This table holds calculated density, minimum optical phonon frequency and mean nearest-neighbour distance for 15 crystals that contain silicon. The calculations used SevenNet-0+D3(BJ) and were run in SevenNet.

| crystal | structure | density (g/cm³) | min. optical phonon at Γ (cm⁻¹) | mean nearest-neighbour distance (Å) |
|---|---|---|---|---|
| Si3CO8 | Cmmm | 4.1 | -881 | 1.64 |
| Si2CO6 | C222 | 2.6 | -146 | 1.49 |
| SnSiO4 | P-6m2 | 2.6 | -114 | 1.69 |
| ZrSi2GeO8 | I-4 | 5.2 | -71 | 1.72 |
| Sc2ZrSiO7 | Cmc2_1 | 4.3 | -58 | 1.89 |
| TiSiO4 | F-43m | 1.9 | -50 | 1.66 |
| LuAlSi2O7 | C2/m | 5.2 | 48 | 1.70 |
| Ti5SiN8 | F-43m | 4.4 | 80 | 1.90 |
| LaTaSi2O8 | I-4m2 | 5.9 | 90 | 1.75 |
| In2SiGeO7 | Cm | 5.3 | 95 | 1.77 |
| SiGeSn2O8 | Pm | 6.1 | 115 | 1.91 |
| WSiGe2O8 | C2/m | 6.9 | 129 | 1.86 |
| SiGe5N8 | F-43m | 6.1 | 140 | 1.89 |
| SiS2 | CdI2 type | 2.8 | 169 | 2.29 |
| Mg4Si3GeN8 | P1 | 3.5 | 180 | 1.83 |

In this set, Mg4Si3GeN8 has the highest minimum optical phonon frequency and Si3CO8 the lowest minimum optical phonon frequency, with values of 180 cm⁻¹ and -881 cm⁻¹. Where the minimum optical phonon frequency is higher, the mean nearest-neighbour distance is mostly larger too. LaTaSi2O8 does not follow this: its minimum optical phonon frequency is higher than that of Sc2ZrSiO7 (90 cm⁻¹ against -58 cm⁻¹), yet its mean nearest-neighbour distance is smaller (1.75 Å against 1.89 Å). Any negative frequency in this table is an imaginary frequency. Its presence means that the structure is not stable in its current form. Not all of these crystals are known to be makeable, and some exist only on paper. Calculations like these do not settle that.